Results for crystals that contain silicon, minimum optical phonon frequency, density and maximum zone-centre phonon frequency without LO shift

Calculated minimum optical phonon frequency, density and maximum zone-centre phonon frequency without LO shift are given for 9 crystals that contain silicon. The calculations were done with PBE+D3(BJ) in Quantum ESPRESSO 7.5.

| crystal | structure | min. optical phonon at Γ (cm⁻¹) | density (g/cm³) | max. phonon at Γ, no LO shift (cm⁻¹) |
|---|---|---|---|---|
| SiPbP2 | P3m1 | 56.8 | 4.87 | 526.69 |
| SiSe2 | Ibam | 55.8 | 3.82 | 492.74 |
| SiS2 | CdI2 type | 235.1 | 2.88 | 571.09 |
| SiPbN2 | P3m1 | 120.0 | 7.27 | 929.63 |
| SiSeS | P3m1 | 178.1 | 3.99 | 516.66 |
| SiS2 | P4_2/nmc | 46.6 | 2.49 | 641.59 |
| SiGeN2 | R3m | 145.8 | 4.05 | 906.44 |
| SiCO4 | Cmmm | -720.5 | 3.67 | 996.88 |
| ZnSiN2 | R3m | 162.8 | 4.81 | 1010.49 |

A clear link between density and maximum zone-centre phonon frequency without LO shift is not seen here. At the top of the range in density stands SiPbN2, with 7.27 g/cm³. At the bottom stands SiS2 (P4_2/nmc), with 2.49 g/cm³.

In the table, imaginary phonon frequencies are given as negative numbers. A negative entry indicates that the structure is not stable in this form.